**Results for crystals of space group I-4: band gaps**

Calculations with HSE06 in VASP provide the band gaps of 10 crystals of space group I-4, which are set out in the table below. The geometries were not relaxed anew here, but taken from an earlier relaxation with r2SCAN. Unlike the other columns, the mean atomic mass is not calculated but simply follows from the formula of each crystal.

```
crystal	band gap (eV)	mean atomic mass (u)
BeAg2PbSe4	0.6	93
Cu2AgAsS4	0.9	55
AlAgSnTe4	1.3	109
Si9C	1.4	26
TiZnCuAgS4	1.7	52
AlPSe4	2.3	62
AlAg2BS4	3.3	48
AlPS4	3.6	31
YScV2O8	4.1	30
AlPO4	7.7	20
```

As a rough tendency, rather than a strict rule, the mean atomic mass is lower for those crystals whose band gap is larger. The comparison between AlAg2BS4 and Si9C does not fit this picture. The band gap of AlAg2BS4 is 3.3 eV, larger than the 1.4 eV of Si9C, but the mean atomic mass of AlAg2BS4 is higher, at 48 u compared with 26 u.